The following table gives calculated density and band gap for 11 crystals of space group Pm that contain iodine. The calculations used PBE and were carried out in VASP.

```
crystal       density (g/cm³)  band gap (eV)
Au2P3TeI2               6.311           0.00
Cs2LiSbI4Br2            3.924           0.49
Ag5PS4ICl               5.073           1.20
Na2SbH2I                3.432           0.46
Cu5AgI6                 5.601           1.06
Na2AsH2I                3.211           0.39
Cs2LiSbI5Br             4.020           0.00
Na2H2IN                 2.966           0.00
Au2PTe3I2               7.193           0.00
Na2BiH2I                4.237           0.37
CsSrI2Cl                3.489           3.88
```

Do not expect a simple group trend in Na2AsH2I 0.39 eV, Na2SbH2I 0.46 eV, Na2BiH2I 0.37 eV. The band gap does not move consistently in one direction as the element changes. The band gap and the density of these crystals do not follow each other in any clear way. Averaged over the 3 crystals that contain caesium, the band gap is 1.46 eV, compared with 0.43 eV for the remaining crystals.